# Calculated maximum atomic spin moment and volume per atom for crystals that contain aluminium

Here are 11 crystals that contain aluminium together with their maximum atomic spin moment and volume per atom. These values are calculated, not measured: the method is PBE+U, and the program is VASP 6.6.1. Whether every crystal here can actually be made is not something these calculations show. Some of them are known only on paper.

```
crystal      structure  max. spin moment of an atom (μB)  volume per atom (Å³)
Al4NiO7           Cmcm                              1.82                  11.5
Al2Ni2Sb2O9       Pbam                              1.68                  13.1
MnAlAg2F7         Ima2                              4.68                  13.9
SrAl2Ni2O6      I4/mcm                              1.76                  14.3
RbAlNiF6          Imma                              1.84                  14.4
EuAl6Fe6          Immm                              6.72                  14.4
CsAlCoF6          Imma                              2.81                  15.2
Eu3Al7Pt2         R-3m                              6.74                  20.9
EuAlAu            Pnma                              6.74                  23.4
Gd15Al4Ga           R3                              7.22                  28.9
Eu4AlTl          F-43m                              6.84                  36.4
```

If we sort by maximum atomic spin moment, Gd15Al4Ga comes out on top with 7.22 μB and Al2Ni2Sb2O9 ends up last with 1.68 μB. Now compare volume per atom with maximum atomic spin moment. On the whole, the crystals with a larger volume per atom are also the ones whose maximum atomic spin moment is larger. An exception appears with RbAlNiF6 and MnAlAg2F7. Although RbAlNiF6 has the larger volume per atom (14.4 Å³ against 13.9 Å³), its maximum atomic spin moment of 1.84 μB is smaller than the 4.68 μB of MnAlAg2F7. Splitting the table helps here. The 4 crystals that contain nickel average 1.77 μB in maximum atomic spin moment, while the rest average 5.96 μB.